### Computed formation energy, mean nearest-neighbour distance and maximum zone-centre phonon frequency without LO shift for crystals that contain tellurium

This table gathers formation energy, mean nearest-neighbour distance and maximum zone-centre phonon frequency without LO shift for 6 crystals that contain tellurium. All of them came from r2SCAN calculations run in VASP 6.6.1.

| crystal | structure | formation energy (eV/atom) | mean nearest-neighbour distance (Å) | max. phonon at Γ, no LO shift (cm⁻¹) |
|---|---|---|---|---|
| La4TeSO4 | Cmmm | −3.377 | 2.5937 | 537.9 |
| MgTe | NiAs type | −0.998 | 2.9722 | 308.7 |
| ScCuTeS | Pmm2 | −1.103 | 2.4602 | 379.0 |
| HgCdTe2 | R3m | −0.376 | 2.8421 | 139.6 |
| PdTe | rock salt | −0.295 | 2.7854 | 138.9 |
| SrPdTe | I4_1md | −1.266 | 2.9063 | 169.2 |

The highest formation energy belonged to PdTe (−0.295 eV/atom), the lowest to La4TeSO4 (−3.377 eV/atom). Broadly, the crystals with the higher formation energies were those with the lower maximum zone-centre phonon frequencies without LO shift. One exception was MgTe compared with SrPdTe. Its formation energy was higher, at −0.998 eV/atom versus −1.266 eV/atom, but its maximum zone-centre phonon frequency without LO shift, at 308.7 cm⁻¹, was higher than the 169.2 cm⁻¹ of SrPdTe.